The table lists the band gaps of 6 crystals of space group P3m1 that contain sulfur, calculated with rev-vdW-DF2 in CP2K 2026.2. Before these calculations, the crystal structures had been relaxed with r2SCAN. Mean atomic masses come from the formulas, not from the calculations.

| crystal | band gap (eV) | mean atomic mass (u) |
|---|---|---|
| MgZnSeS | 1.77 | 50 |
| ZnHgSeS | 0.16 | 94 |
| Zn2Cd2SeS3 | 1.03 | 66 |
| Cd3HgS4 | 0.46 | 83 |
| Zn2Hg2TeSe2S | 0.00 | 106 |
| Zn4TeSeS2 | 0.15 | 67 |

The band gap ranges from 0.00 eV for Zn2Hg2TeSe2S to 1.77 eV for MgZnSeS. Crystals with a higher mean atomic mass mostly have a smaller band gap. Compare ZnHgSeS and Zn4TeSeS2: the mean atomic mass of ZnHgSeS is higher (94 u against 67 u), but its band gap is larger (0.16 eV against 0.15 eV). Crystals that contain mercury (3 in the table) average 0.21 eV in band gap, the rest 0.98 eV. Zn2Cd2SeS3 (66 u) and Zn4TeSeS2 (67 u) hardly differ in mean atomic mass, but their band gap is 1.03 eV and 0.15 eV.